Volume per atom, effective electron mass and band gap of 8 crystals that contain beryllium, from rev-vdW-DF2 calculations in VASP.

\begin{tabular}{lrrrr}
\hline
crystal & structure & volume per atom (Å³) & electron mass (mₑ) & band gap (eV) \\
\hline
Be2Br3Cl & Cm & 25.1 & 0.3 & 5.30 \\
BePb4Se4S & I4mm & 26.8 & 0.4 & 0.45 \\
Be2BrCl3 & Cm & 22.9 & 0.4 & 5.87 \\
Be4IBr6Cl & Pm & 26.7 & 0.5 & 4.76 \\
Be2IBr3 & Cm & 28.3 & 0.5 & 4.68 \\
La2BeSb2Te & P-6m2 & 38.2 & 0.5 & 0.51 \\
BeCl2 & Ibam & 21.6 & 0.6 & 6.34 \\
BePbS2 & P-6m2 & 24.0 & 0.8 & 0.75 \\
\hline
\end{tabular}

Mostly, a crystal with a larger volume per atom has a smaller band gap. Be4IBr6Cl and BePbS2 go against this. Be4IBr6Cl has the larger volume per atom (26.7 Å³ against 24.0 Å³) but a larger band gap (4.76 eV against 0.75 eV). Averaged over the 4 crystals that contain chlorine, volume per atom is 24.1 Å³. The remaining crystals average 29.3 Å³.